Defect formation energy and density of states near the Fermi level of silicon vacancies

All defect formation energy and density of states near the Fermi level values in the following table come from PBEsol calculations in VASP. The table covers 11 silicon vacancies.

| crystal | crystal structure | defect | defect formation energy (eV) | DOS within 0.4 eV of the Fermi level (states/eV per atom) |
|---|---|---|---|---|
| Si5C | I-4m2 | Si vacancy (site 1 of 3), cell of 29 atoms | 0.472 | 0.06 |
| ZrTi3Si8 | Cm | Si vacancy (site 4 of 6), cell of 23 atoms | 1.740 | 0.34 |
| TiSiGeC | P3m1 | Si vacancy, cell of 35 atoms | 2.217 | 0.23 |
| TaSiAs | P4/nmm | Si vacancy, cell of 23 atoms | 2.291 | 0.32 |
| TiTaSiGe | Pmm2 | Si vacancy (8-fold site), cell of 31 atoms | 2.314 | 0.58 |
| Ti8Si5Ge3 | P2/m | Si vacancy (site 4 of 4), cell of 31 atoms | 2.347 | 0.66 |
| Ti3NbSi3Ge | Pm | Si vacancy (site 2 of 3), cell of 31 atoms | 2.382 | 0.67 |
| CoNiSi4 | R-3m | Si vacancy (10-fold site), cell of 23 atoms | 2.483 | 0.30 |
| Si5Ge5Pb2 | P3m1 | Si vacancy (site 3 of 5), cell of 35 atoms | 2.805 | 0.24 |
| W4MoSi10 | Immm | Si vacancy (next to 1 Mo, 5 Si and 4 W), cell of 29 atoms | 2.920 | 0.33 |
| MgSi2B2 | Pnnm | Si vacancy, cell of 29 atoms | 3.926 | 0.32 |

The highest density of states near the Fermi level in the table belongs to the Si vacancy in Ti3NbSi3Ge (0.67 states/eV per atom), the lowest to the Si vacancy in Si5C (0.06 states/eV per atom). Sorting the table by defect formation energy does not bring the density of states near the Fermi level values into any recognizable order. I split the table into the 5 crystals that contain titanium and the remaining ones. Their mean densities of states near the Fermi level are 0.50 states/eV per atom and 0.26 states/eV per atom. I find the Si vacancy in TaSiAs and the Si vacancy in TiTaSiGe nearly matched in defect formation energy (2.291 eV, 2.314 eV), while their density of states near the Fermi level values (0.32 states/eV per atom, 0.58 states/eV per atom) are clearly different.

All defects here are neutral. Their energies refer to atoms exchanged with the pure elements.